Computed net spin moments per atom for crystals that contain cobalt

The following table contains calculated values of the net spin moments per atom for 8 crystals that contain cobalt. The calculations were performed in SIESTA 5.4.2 with vdW-DF-cx. Prior to these calculations, all structures were relaxed with r2SCAN. The mean atomic mass listed in the table is obtained from the formula and not from the calculations.

```
crystal     structure  net moment per atom (μB)  mean atomic mass (u)
V2CoO4         spinel                       0.8                    32
TiNbCo4         F-43m                       0.2                    63
Co5IrWMo         Amm2                       0.2                    96
TiNbCo4          Pmma                       0.2                    63
FeCo3      Cu3Au type                       1.8                    58
Fe2CoO4        spinel                       1.3                    34
FeCoNi2B2        Fmm2                       0.5                    42
Ga2CoO4        spinel                       0.4                    37
```

Separating the 3 crystals that contain iron from the rest gives mean net spin moments per atom of 1.2 μB and 0.4 μB, respectively. As a rule, though not without exceptions, the crystals with the larger net spin moment per atom are those with the lower mean atomic mass. One exception is FeCo3, compared with V2CoO4. Although the net spin moment per atom of FeCo3 is larger (1.8 μB against 0.8 μB), its mean atomic mass (58 u) is higher than that of V2CoO4 (32 u).